Band gaps computed for crystals that contain germanium

The table below lists the band gaps of 9 crystals that contain germanium, calculated with PBE0 in PySCF. Structural relaxation had been carried out beforehand using PBE. The mean atomic mass was obtained from the formula and not from the calculations.

| crystal | structure | band gap (eV) | mean atomic mass (u) |
|---|---|---|---|
| Ge5C3 | P-43m | 0.000 | 50 |
| SiGeSn2 | R3m | 0.778 | 85 |
| GePb3Se4 | P4/mmm | 1.100 | 126 |
| GePb3S4 | P4/mmm | 1.274 | 103 |
| SiGe7 | P-43m | 1.313 | 67 |
| Si4Ge3Sn | Cm | 1.474 | 56 |
| Si3Ge | P-4m2 | 1.610 | 39 |
| Si2Ge | P3m1 | 1.960 | 43 |
| GeCO4 | F-43m | 5.726 | 25 |

The band gap is largest for GeCO4 (5.726 eV) and smallest for Ge5C3 (0.000 eV). For most of the crystals, a larger band gap goes together with a lower mean atomic mass. One departure from the trend involves GePb3S4 and Ge5C3: GePb3S4 has the larger band gap of the two (1.274 eV versus 0.000 eV) but the higher mean atomic mass (103 u versus 50 u).